# Calculated electron affinity, minimum direct gap and ionisation energy of films that contain selenium

Using BLYP as implemented in SIESTA, the electron affinity, minimum direct gap and ionisation energy were calculated for 7 films that contain selenium. The results are shown below. The crystal structures used here had been relaxed beforehand with PBE.

```
crystal           crystal structure   film  electron affinity (eV)  minimum direct gap (eV)  ionisation energy (eV)
MgZn4Se4S(11-20)                R3m  8.1 Å                    3.25                      2.3                    5.58
ScSnSe2I(100)                 I-4m2  9.0 Å                    3.95                      1.4                    5.31
Cd2HgSeS2(11-20)               P3m1  6.4 Å                    3.80                      1.5                    5.31
CdPbSeS(11-20)                  R3m  8.5 Å                    3.25                      1.9                    5.02
Pb4TeSeS2(11-20)                R3m  4.4 Å                    2.85                      1.6                    4.46
Sc2GeTe3Se(100)                Imm2  8.7 Å                    3.81                      0.6                    4.33
Pb6SeS5(110)                   P2/m  3.7 Å                    3.21                      0.7                    3.90
```

If we order the crystals by minimum direct gap, the ionisation energy mostly increases along the list as well. A case that runs against it is Pb4TeSeS2(11-20), whose minimum direct gap of 1.6 eV exceeds the 1.4 eV of ScSnSe2I(100), while its ionisation energy of 4.46 eV is lower than the value for ScSnSe2I(100), 5.31 eV. In this set, no crystal has a minimum direct gap above that of MgZn4Se4S(11-20) (2.3 eV), and none has one below that of Sc2GeTe3Se(100) (0.6 eV).